For 8 crystals of space group P31m that contain carbon I computed the lattice parameter a and band gap using PBE as implemented in CP2K 2026.2. The values are collected below. Mean atomic masses follow from the formulas and are given here only for comparison.

| crystal | mean atomic mass (u) | a (Å) | band gap (eV) |
|---|---|---|---|
| Si5GeC6 | 24 | 5.3975 | 2.582 |
| TiSi5C6 | 22 | 5.4593 | 1.788 |
| Si5SnC6 | 28 | 5.4944 | 2.647 |
| Zr3HfNb2C3N3 | 60 | 5.5049 | 0.000 |
| TaSi5C6 | 33 | 5.5069 | 0.000 |
| Zr3Hf2NbC3N3 | 67 | 5.5406 | 0.000 |
| Si2GePb3C6 | 69 | 6.0072 | 0.976 |
| SiGe2Pb3C6 | 72 | 6.0661 | 0.713 |

Of all entries, SiGe2Pb3C6 comes out with the largest lattice parameter a (6.0661 Å), while Si5GeC6 has the smallest (5.3975 Å). Crystals with a larger lattice parameter a mostly have a higher mean atomic mass as well, though not without exceptions.

Compare TiSi5C6 with Si5GeC6: the first has the larger lattice parameter a (5.4593 Å against 5.3975 Å) and still the lower mean atomic mass (22 u against 24 u). A similar lattice parameter a does not mean a similar mean atomic mass here: Zr3HfNb2C3N3 has 5.5049 Å and 60 u, TaSi5C6 has 5.5069 Å and 33 u.